Maximum shift of a host atom, outward shift of the neighbours, defect formation energy and density of states near the Fermi level for a set of point defects in crystals that contain niobium

Calculations with PBE+D3(BJ), performed in VASP, provide the maximum shift of a host atom, outward shift of the neighbours, defect formation energy and density of states near the Fermi level of the 13 point defects in crystals that contain niobium gathered in the following table.

| crystal | crystal structure | defect | max. shift of a host atom (Å) | mean outward shift of neighbours (Å) | defect formation energy (eV) | DOS within 0.4 eV of the Fermi level (states/eV per atom) |
|---|---|---|---|---|---|---|
| NbW3S8 | Pmm2 | W vacancy (site 2 of 3), cell of 23 atoms | 0.113 | 0.045 | 5.5 | 0.242 |
| NbSnS4 | P2/m | Sn-on-S antisite (next to 2 Nb and 1 Sn), cell of 24 atoms | 0.493 | 0.200 | 0.6 | 0.268 |
| NbWTeSe3 | P3m1 | Nb-on-Te antisite, cell of 24 atoms | 0.200 | -0.075 | 1.9 | 0.302 |
| NbWTe2Se2 | P3m1 | Nb-on-Te antisite (next to 3 Nb), cell of 24 atoms | 0.200 | -0.082 | 2.3 | 0.305 |
| NbVW2S8 | P3m1 | S vacancy (site 1 of 8), cell of 35 atoms | 0.028 | -0.021 | 3.6 | 0.329 |
| NbMo2SnS8 | P-6m2 | Mo vacancy, cell of 35 atoms | 0.469 | 0.187 | 6.2 | 0.385 |
| TaNbMo2S8 | P-6m2 | S-on-Mo antisite, cell of 36 atoms | 0.126 | 0.073 | 5.4 | 0.414 |
| NbS2 | CdI2 type | S vacancy, +1% biaxial strain in the (0001) plane, cell of 26 atoms | 0.393 | 0.367 | 0.5 | 0.434 |
| NbTeSe | Cm | Te-on-Nb antisite (next to 2 Se and 4 Te), cell of 27 atoms | 0.647 | 0.157 | 3.8 | 0.476 |
| NbPBr | P-6m2 | P-on-Nb antisite (next to 6 P), −0.75% biaxial strain in the (0001) plane, cell of 24 atoms | 0.542 | 0.514 | 2.0 | 0.519 |
| Nb2SeS3 | P3m1 | S vacancy (site 3 of 3), cell of 23 atoms | 0.326 | 0.171 | 2.8 | 0.580 |
| NbSeS | P-6m2 | Nb vacancy (next to 6 S), cell of 23 atoms | 0.080 | 0.030 | 5.8 | 0.624 |
| NbVSe4 | P-6m2 | Se vacancy (next to 3 V), cell of 23 atoms | 0.710 | 0.273 | 2.1 | 0.630 |

Among these crystals, the P-on-Nb antisite in NbPBr has the largest outward shift of the neighbours, at 0.514 Å, while the Nb-on-Te antisite in NbWTe2Se2 has the smallest, at -0.082 Å. A larger outward shift of the neighbours generally goes along with a larger maximum shift of a host atom in this set. Not every pair follows this pattern. Although the S vacancy in NbS2 has a larger outward shift of the neighbours than the Te-on-Nb antisite in NbTeSe, 0.367 Å versus 0.157 Å, its maximum shift of a host atom of 0.393 Å is smaller than that of the Te-on-Nb antisite in NbTeSe, which is 0.647 Å. The comparison of the Nb vacancy in NbSeS with the Nb-on-Te antisite in NbWTe2Se2 gives a further case of this kind. With an outward shift of the neighbours of 0.030 Å, the Nb vacancy in NbSeS lies above the Nb-on-Te antisite in NbWTe2Se2 at -0.082 Å, and still its maximum shift of a host atom (0.080 Å) is smaller than that of the Nb-on-Te antisite in NbWTe2Se2 (0.200 Å). If we separate the 4 crystals that contain tungsten from the rest, their mean outward shift of the neighbours is -0.033 Å, against 0.219 Å for the others. Each defect is treated as neutral, and its energy is defined relative to the pure elements, with which atoms are exchanged.